For 13 crystals of four elements, the formation energy, volume per atom and density shown below come from calculations with PBE+D3(BJ), run in GPAW.

| crystal | formation energy (eV/atom) | volume per atom (Å³) | density (g/cm³) |
|---|---|---|---|
| YTaIBr7 (P1) | −1.46 | 33.64 | 4.72 |
| GaIn2SbAs2 (P3m1) | −0.16 | 28.58 | 5.53 |
| Ga2In4TeSe5 (Cm) | −0.45 | 28.37 | 5.47 |
| AlAuTeS (R3m) | −0.32 | 25.39 | 6.27 |
| Sc2TeSeS (R3m) | −1.60 | 24.39 | 4.47 |
| WMoAs2I2 (Pm) | 0.00 | 22.41 | 8.44 |
| TiSnSe2S2 (Pm) | −0.80 | 22.19 | 4.85 |
| HfTaVSe6 (P3m1) | −0.90 | 21.37 | 7.63 |
| W2MoSnS8 (P3m1) | −0.72 | 18.38 | 6.31 |
| ReMoSe2S2 (C2/m) | −0.57 | 18.07 | 7.72 |
| WMo3Se2S6 (Pmm2) | −0.92 | 17.92 | 6.35 |
| Re2Mo2SeS7 (P3m1) | −0.67 | 17.22 | 6.97 |
| ZrGePb2O6 (Pmm2) | −1.98 | 13.76 | 8.13 |

As a rule, the density falls as the volume per atom rises in this table. Not every pair fits. With a volume per atom of 22.41 Å³, WMoAs2I2 is ahead of WMo3Se2S6 at 17.92 Å³, but its density of 8.44 g/cm³ is higher than the 6.35 g/cm³ of WMo3Se2S6. Although WMoAs2I2 has the larger volume per atom, it is the denser of the two, because its atoms are heavier on average: 113.9 u against 68.5 u for WMo3Se2S6.